Ionisation energy, minimum direct gap and electron affinity of films with (110) faces

For 10 films with (110) faces, the ionisation energy, minimum direct gap and electron affinity were calculated with PBE+D3(BJ), using CP2K 2026.2, and are listed in the table. The crystal structures had been relaxed with PBE before these calculations.

```
crystal	crystal structure	film	ionisation energy (eV)	minimum direct gap (eV)	electron affinity (eV)
LiZnP(110)	–	14 Å, Li at the surface	4.208	1.325	3.0
Na6HgPb2O6(110)	–	7 Å, Pb at the surface	4.296	1.395	2.9
Na2HgO2(110)	–	7 Å, Hg at the surface	4.783	1.910	2.9
AgGaS2(110)	I-42d	6.1 Å	6.047	1.957	4.1
CsKSnCl6(110)	F-43m	14.9 Å	7.291	2.584	4.7
Li5Zn7In2P7(110)	–	14 Å, In at the surface	3.893	0.962	3.0
Na6Ca2HgO6(110)	–	7 Å, Ca at the surface	2.380	0.772	1.7
BAs(110)	zinc blende	10.2 Å	5.143	1.645	4.6
GaAs(110)	zinc blende	22.4 Å	4.734	0.549	4.2
SiO2(110)	I-4	18.8 Å	8.115	3.791	4.4
```

The largest minimum direct gap in the table belongs to SiO2(110), at 3.791 eV, and the smallest to GaAs(110), at 0.549 eV. In most cases, a crystal whose ionisation energy is higher also has a larger minimum direct gap. The trend does not hold for GaAs(110) and LiZnP(110). Although GaAs(110) has a higher ionisation energy (4.734 eV versus 4.208 eV), its minimum direct gap is smaller, at 0.549 eV compared with 1.325 eV. A similar ionisation energy does not mean a similar minimum direct gap. For Na2HgO2(110) and GaAs(110), the ionisation energy is 4.783 eV and 4.734 eV, while the minimum direct gap is 1.910 eV and 0.549 eV.